Using VASP 6.6.1 with r2SCAN+D3(BJ), we calculated the minimum direct gap and effective hole mass of 7 crystals that contain sulfur. The table summarizes the values. The calculations were performed on crystal structures previously relaxed with PBE+D3(BJ). The mean atomic mass in the table is not a result of the calculations. It follows directly from the formula.

| crystal | mean atomic mass (u) | minimum direct gap (eV) | hole mass (mₑ) |
|---|---|---|---|
| Ga4Tl4Se5S3 (P3m1) | 99 | 0.4 | 0.3 |
| In4Te2SeS (Cm) | 103 | 0.5 | 0.2 |
| Bi2Sb2Te5S (Pm) | 133 | 0.5 | 0.1 |
| Sn4Se5S3 (Pm) | 80 | 1.1 | 0.7 |
| Ga3InSe3S (P3m1) | 74 | 1.2 | 0.3 |
| GaInS2 (R3m) | 62 | 1.4 | 0.4 |
| Al4Te2SeS (P3m1) | 59 | 1.8 | 0.4 |

Of the crystals in the table, Al4Te2SeS has the largest minimum direct gap, at 1.8 eV, and Ga4Tl4Se5S3 has the smallest, at 0.4 eV. The minimum direct gap and the mean atomic mass mostly move in opposite directions. A crystal with a larger minimum direct gap usually has a lower mean atomic mass. One exception: Bi2Sb2Te5S has a larger minimum direct gap than Ga4Tl4Se5S3 (0.5 eV against 0.4 eV), while the mean atomic mass of Bi2Sb2Te5S is higher (133 u against 99 u).